Crystals of space group P-6m2: Debye temperature, elastic constant C33 and elastic constant C44

The table lists Debye temperature, elastic constant C33 and elastic constant C44 for 8 crystals of space group P-6m2, calculated with PET-OMat-S in UPET.

```
crystal   elastic Debye temperature (K)  C33 (GPa)  C44 (GPa)
Sc2TlBi3                           79.7      40.35          7
CoAg2Sn2                          260.6     158.23         37
NiCu6Pt                           315.4     271.69         41
NiIr5                             336.5     511.43         76
CoNi2Pd                           396.9     325.75         53
Co3Pd                             421.1     318.60         70
NiRu2Mo                           431.3     427.24         97
Ni7Si4                            436.5     284.89         46
```

Ni7Si4 has the highest Debye temperature in the table, 436.5 K. The lowest Debye temperature, 79.7 K, belongs to Sc2TlBi3. Where the Debye temperature is higher, the elastic constant C44 is mostly higher as well. One exception is Ni7Si4 compared with NiIr5: its Debye temperature is higher (436.5 K against 336.5 K), but its elastic constant C44 is lower (46 GPa against 76 GPa).